### Band gap, maximum zone-centre phonon frequency without LO shift, mean nearest-neighbour distance and minimum optical phonon frequency of crystals of space group I-4 that contain sulfur

The table below lists band gap, maximum zone-centre phonon frequency without LO shift, mean nearest-neighbour distance and minimum optical phonon frequency for 12 crystals of space group I-4 that contain sulfur, calculated with PBEsol in VASP 6.6.1.

| crystal | band gap (eV) | max. phonon at Γ, no LO shift (cm⁻¹) | mean nearest-neighbour distance (Å) | min. optical phonon at Γ (cm⁻¹) |
|---|---|---|---|---|
| CuAu2PS4 | 0.256 | 431.82 | 2.2107 | -28.7 |
| AlGaAu2S4 | 0.317 | 420.60 | 2.3243 | -35.0 |
| ZnAu2SiS4 | 0.605 | 468.05 | 2.2542 | -25.7 |
| HfZnCu2S4 | 1.282 | 372.14 | 2.3019 | 63.8 |
| AlAsS4 | 1.433 | 447.81 | 2.2044 | 87.8 |
| GaAsS4 | 1.515 | 401.54 | 2.2071 | 80.1 |
| InAsS4 | 1.685 | 401.43 | 2.2369 | 70.0 |
| AlCu2BS4 | 1.824 | 617.26 | 2.0607 | 88.1 |
| GeSnS4 | 2.000 | 383.67 | 2.2555 | 76.7 |
| BPS4 | 2.218 | 673.24 | 1.9459 | 133.2 |
| LiCdPS4 | 2.749 | 544.01 | 2.1704 | 56.6 |
| LiSiBS4 | 2.915 | 662.07 | 2.0263 | 123.3 |

Crystals with a larger mean nearest-neighbour distance mostly have a lower minimum optical phonon frequency. HfZnCu2S4 and CuAu2PS4 do not fit this pattern. Mean nearest-neighbour distance is larger for HfZnCu2S4 (2.3019 Å against 2.2107 Å), while its minimum optical phonon frequency is higher (63.8 cm⁻¹ against -28.7 cm⁻¹). ZnAu2SiS4 (mean nearest-neighbour distance 2.2542 Å, minimum optical phonon frequency -25.7 cm⁻¹) and GeSnS4 (mean nearest-neighbour distance 2.2555 Å, minimum optical phonon frequency 76.7 cm⁻¹) match closely in mean nearest-neighbour distance but not in minimum optical phonon frequency. Replacing one element by the next heavier one in its group lowers minimum optical phonon frequency each time: AlAsS4 87.8 cm⁻¹, GaAsS4 80.1 cm⁻¹, InAsS4 70.0 cm⁻¹. Values of minimum optical phonon frequency range from -35.0 cm⁻¹ for AlGaAu2S4 to 133.2 cm⁻¹ for BPS4.

The table lists imaginary phonon frequencies as negative values. Any such value indicates that the structure, as given, is not stable.